**Calculated density and band gap, crystals that contain selenium**

Below: density and band gap for 9 crystals that contain selenium, as calculated with r2SCAN in VASP.

```
crystal       structure  density (g/cm³)  band gap (eV)
MgZnSe2             R3m            4.206            2.2
Sn4Se5S3             P1            4.291            1.9
Sn2SeS           P4/nmm            5.214            0.8
ZnCu2SiSe4        I-42m            5.270            0.8
ScGeSbTe2Se2      I-4m2            5.517            0.0
Sn8Pb2Te5Se5         Cm            6.415            0.2
MgCdHg8Se10        P3m1            7.168            0.0
TaInSe2           P-6m2            7.870            0.0
HgPt2Se3          P-3m1           10.602            0.0
```

The density was highest for HgPt2Se3 (10.602 g/cm³) and lowest for MgZnSe2 (4.206 g/cm³). Crystals with a larger band gap mostly had a lower density. Against this tendency, the density of Sn8Pb2Te5Se5 (6.415 g/cm³) was higher than that of ScGeSbTe2Se2 (5.517 g/cm³), even though Sn8Pb2Te5Se5 had the larger band gap (0.2 eV against 0.0 eV).